A table of band gap, volume per atom and density for crystals that contain bismuth

What follows is a table of 11 crystals that contain bismuth together with their band gap, volume per atom and density. The values are not measured but calculated, using rev-vdW-DF2 as implemented in Quantum ESPRESSO 7.5. Of the quantities in the table, only the mean atomic mass is not a calculated result, being given by the formula of each crystal.

```
crystal,band gap (eV),volume per atom (Å³),density (g/cm³),mean atomic mass (u)
AuBiNF (P3m1),0.60,18.618,9.8,109.74
InCuBi (I4mm),0.00,22.757,9.4,129.12
Cd2Bi2Se5 (P-3m1),0.28,26.382,7.3,115.29
ScGeBi3Se7 (P3m1),0.62,26.943,6.7,108.11
Pt2Bi2Te5 (P-3m1),0.00,27.533,9.7,160.68
BiSeCl (P6_3mc),1.25,29.894,6.0,107.80
TaBiTe4 (P-6m2),0.00,30.198,8.3,150.05
CaZnGeBi2 (P-6m2),0.00,30.480,6.5,119.21
Bi3SbTe4S2 (Cm),0.26,31.284,7.0,132.32
GeSnBi2Te5 (R3m),0.24,33.123,6.9,138.59
Bi3SbTe6 (Cm),0.18,34.210,7.4,151.43
```

The band gap broadly moves against the mean atomic mass, so that crystals whose mean atomic mass is higher tend to have a band gap that is smaller. A departure from this tendency is seen for GeSnBi2Te5 and CaZnGeBi2. Of the two, GeSnBi2Te5 has the higher mean atomic mass, 138.59 u compared with 119.21 u, whereas its band gap, 0.24 eV, is larger than the 0.00 eV of CaZnGeBi2. A mean band gap of 0.72 eV is found for the 3 crystals that contain selenium, and of 0.16 eV for the rest.